**Boron-doped crystals: substitution energy and maximum gap near the Fermi level**

Table below has 10 boron-doped crystals. Columns: substitution energy and maximum gap near the Fermi level. All values calculated with r2SCAN+rVV10 in the unnamed plane-wave code.

| crystal | crystal structure | defect | substitution energy (eV) | max. gap near the Fermi level (eV) |
|---|---|---|---|---|
| SnS2 | P6_3mc | B-doped, cell of 24 atoms | 2.881 | 0.489 |
| InSe | P-6m2 | B-doped, cell of 32 atoms | 4.792 | 0.520 |
| InP | zinc blende | B-doped, cell of 32 atoms | 1.411 | 1.081 |
| GaP | zinc blende | B-doped, cell of 54 atoms | 1.326 | 1.677 |
| InGaZnO4 | R3m | B-doped, cell of 28 atoms | 0.185 | 1.700 |
| BaO2 | I4/mmm | B-doped, cell of 24 atoms | 3.201 | 2.152 |
| GaN | zinc blende | B-doped, cell of 32 atoms | 0.355 | 2.343 |
| Y2CN2O2 | P6_3/mmc | B-doped, cell of 42 atoms | 1.066 | 3.937 |
| LiTaO3 | R3c | B-doped, cell of 40 atoms | 4.484 | 4.081 |
| Mg2SiO4 | P-3m1 | B-doped, cell of 42 atoms | 4.200 | 5.110 |

For maximum gap near the Fermi level, B-doped Mg2SiO4 is at the top with 5.110 eV and B-doped SnS2 at the bottom with 0.489 eV. Checked maximum gap near the Fermi level against substitution energy. No clear relation in this set. Split the table. The 5 crystals that contain oxygen have a mean maximum gap near the Fermi level of 3.396 eV. The remaining ones have 1.222 eV.

All defects here are neutral. Energies refer to exchange of atoms with the pure elements.